Here we list minimum direct gaps for 16 crystals of two elements. The calculations used LDA and were run in Quantum ESPRESSO 7.5. Before these calculations, all structures had been relaxed with PBEsol. Unlike the other values, the mean atomic mass does not come from the calculations. It is fixed by the formula.

```
crystal  structure  minimum direct gap (eV)  mean atomic mass (u)
PtI2        P2_1/c                    0.947                149.63
BaBr2         Pnma                    4.017                 99.05
BaSe2       I4/mmm                    0.943                 98.42
MgTe      wurtzite                    2.271                 75.95
HfO2      fluorite                    3.706                 70.16
LiI      rock salt                    4.269                 66.92
Ta2O5         Cmmm                    2.733                 63.13
SiGe          Pmma                    0.487                 50.36
Ge3N4       P6_3/m                    2.154                 39.13
Nb2O5         Pmm2                    2.089                 37.97
Ga2O3         R-3c                    2.949                 37.49
ZnF2        rutile                    3.347                 34.46
MnO2          Pnma                    0.361                 28.98
Sc2O3         R-3c                    4.236                 27.58
MgF2        rutile                    6.754                 20.77
AlH3          Pnnm                    3.016                  7.50
```

Knowing the mean atomic mass of a crystal here does not help predict its minimum direct gap. Among these crystals, the minimum direct gap of MgF2 is largest, at 6.754 eV. The minimum direct gap of MnO2 is smallest, at 0.361 eV.